### The estimated Vickers hardness and longitudinal speed of sound of crystals that contain aluminium

Calculations with PET-MAD-S 1.6, run in UPET, supply the estimated Vickers hardness and longitudinal speed of sound of the 9 crystals that contain aluminium in the table.

<table>
<tr><th>crystal</th><th>structure</th><th>estimated Vickers hardness (GPa)</th><th>longitudinal speed of sound (km/s)</th></tr>
<tr><td>AlIn2Sb2N</td><td>I-4m2</td><td>3.79</td><td>4.195</td></tr>
<tr><td>Al5InSb4As2</td><td>P3m1</td><td>4.26</td><td>4.580</td></tr>
<tr><td>Al2GaInSbAs3</td><td>P1</td><td>4.90</td><td>4.667</td></tr>
<tr><td>Al2SbAs</td><td>Pmm2</td><td>5.05</td><td>5.069</td></tr>
<tr><td>AlInP2</td><td>Cm</td><td>5.69</td><td>5.746</td></tr>
<tr><td>Al4SbAsP2</td><td>Cm</td><td>5.75</td><td>5.986</td></tr>
<tr><td>AlBSbP</td><td>P3m1</td><td>8.41</td><td>6.297</td></tr>
<tr><td>Al5GaP2N4</td><td>P3m1</td><td>11.27</td><td>8.559</td></tr>
<tr><td>AlBN2</td><td>P-4m2</td><td>28.74</td><td>12.410</td></tr>
</table>

AlIn2Sb2N has the lowest longitudinal speed of sound of the set and AlBN2 the highest, with 4.195 km/s and 12.410 km/s. Every crystal holds the same rank in longitudinal speed of sound as in estimated Vickers hardness. A mean longitudinal speed of sound of 5.132 km/s characterizes the 6 crystals that contain antimony, while the remaining crystals average 8.905 km/s. Calculations of this kind do not show whether all of these crystals can be made, and some of them exist only on paper.